The densities of states near the Fermi level given here for 14 crystals that contain lead were obtained by calculation, using LDA as implemented in FLEUR MaX-R8.1. Structural relaxation was done beforehand with PBE, and the values here were calculated on those structures. The mean atomic mass needs no calculation. It is given by the formula of each crystal.

| crystal | mean atomic mass (u) | DOS within 0.2 eV of the Fermi level (states/eV per atom) |
|---|---|---|
| LaPb3 (Cu3Au type) | 190.1 | 0.706 |
| SnPbBi2 (P3m1) | 186.0 | 0.297 |
| YCoPb5 (P4/mmm) | 169.1 | 0.689 |
| ZnPb2 (I4/mcm) | 159.9 | 0.426 |
| AuGe2Pb2 (Aea2) | 151.3 | 0.454 |
| SrPb (Cmcm) | 147.4 | 0.451 |
| SnPbBiP (R3m) | 141.5 | 0.419 |
| Hg2PbSe2S (P-3m1) | 133.1 | 0.180 |
| GePbBiP (R3m) | 129.9 | 0.399 |
| TaPb2BiO6 (P4/mmm) | 90.0 | 0.170 |
| Zn2PbSe2S (P-3m1) | 88.0 | 0.072 |
| PbSbO3 (cubic perovskite) | 75.4 | 0.152 |
| Al2GePbC (P3m1) | 69.2 | 0.237 |
| TiNbPb2O6 (P4/mmm) | 65.1 | 0.253 |

The highest density of states near the Fermi level in the table belongs to LaPb3, at 0.706 states/eV per atom. The lowest belongs to Zn2PbSe2S, at 0.072 states/eV per atom. In most cases, a crystal whose density of states near the Fermi level is higher also has a mean atomic mass that is higher, although there are exceptions. Not every pair follows the trend. SrPb, whose density of states near the Fermi level is higher than that of SnPbBi2 (0.451 states/eV per atom versus 0.297 states/eV per atom), has a mean atomic mass of 147.4 u, which is lower than the 186.0 u found for SnPbBi2. A further exception is TiNbPb2O6 compared with TaPb2BiO6: TiNbPb2O6 has the higher density of states near the Fermi level (0.253 states/eV per atom against 0.170 states/eV per atom), yet its mean atomic mass of 65.1 u is lower than the 90.0 u found for TaPb2BiO6. The 3 crystals that contain oxygen have a mean density of states near the Fermi level of 0.192 states/eV per atom, and the others one of 0.394 states/eV per atom.